Calculated maximum zone-centre phonon frequency without LO shift, volume per atom and formation energy of 12 crystals of space group I4/mmm are given below. Method: SevenNet-l3i5. Program: SevenNet 0.13.0.

| crystal | max. phonon at Γ, no LO shift (cm⁻¹) | volume per atom (Å³) | formation energy (eV/atom) |
|---|---|---|---|
| PtRhIr2 | 155.0 | 14.767 | 0.0075 |
| GeSn4S5 | 217.8 | 24.132 | −0.3610 |
| Mg2Bi | 220.5 | 25.726 | −0.0286 |
| Mg2Al5 | 233.2 | 18.037 | 0.0066 |
| LiTlAg2 | 257.1 | 19.083 | −0.1187 |
| Fe2CoNi | 270.1 | 10.902 | −0.0804 |
| Ta3NbAl4 | 321.2 | 16.784 | −0.2979 |
| Al4CoNiRu2 | 333.7 | 12.870 | −0.6705 |
| Ca5Se4O | 382.7 | 24.426 | −2.0707 |
| Zn2CuO3 | 396.3 | 9.890 | −0.9931 |
| YSc2InN4 | 538.4 | 12.835 | −1.2775 |
| TaNb2C3 | 640.1 | 11.372 | −0.5638 |

Crystals with a higher formation energy mostly have a lower maximum zone-centre phonon frequency without LO shift. Compare Fe2CoNi and GeSn4S5: formation energy −0.0804 eV/atom against −0.3610 eV/atom, maximum zone-centre phonon frequency without LO shift 270.1 cm⁻¹ against 217.8 cm⁻¹. Here the higher formation energy comes with a maximum zone-centre phonon frequency without LO shift that is higher. TaNb2C3 has the highest maximum zone-centre phonon frequency without LO shift in the table (640.1 cm⁻¹), PtRhIr2 the lowest (155.0 cm⁻¹).